# Results for crystals of space group I4/mmm that contain oxygen: density, band gap and mean nearest-neighbour distance

This table lists the density, band gap and mean nearest-neighbour distance of 11 crystals of space group I4/mmm that contain oxygen, calculated with PBEsol in Quantum ESPRESSO. No calculation is needed for the mean atomic mass, since the formula fixes it.

| crystal | density (g/cm³) | band gap (eV) | mean nearest-neighbour distance (Å) | mean atomic mass (u) |
|---|---|---|---|---|
| Na4Br2O | 3.0 | 2.0 | 2.446 | 38 |
| Hf2N2O | 7.7 | 1.9 | 2.021 | 80 |
| Ba2SrTi4PbO12 | 6.5 | 1.9 | 2.125 | 48 |
| TiPb2O4 | 9.0 | 1.3 | 2.116 | 75 |
| KCuO | 3.4 | 1.3 | 2.101 | 40 |
| CsCuO | 5.0 | 0.9 | 2.196 | 71 |
| Ba2Mn2Se2OF2 | 5.7 | 0.0 | 2.482 | 66 |
| BaZrNbPbO6 | 7.5 | 0.0 | 2.200 | 62 |
| Hf2TiN2O | 11.5 | 0.0 | 2.174 | 75 |
| Na2CuO2 | 3.4 | 0.0 | 1.986 | 28 |
| Zr2NbO6 | 6.5 | 0.0 | 2.168 | 41 |

The mean nearest-neighbour distance doesn't follow the band gap in any obvious pattern across this table.

Band gaps calculated with PBEsol are usually smaller than measured ones.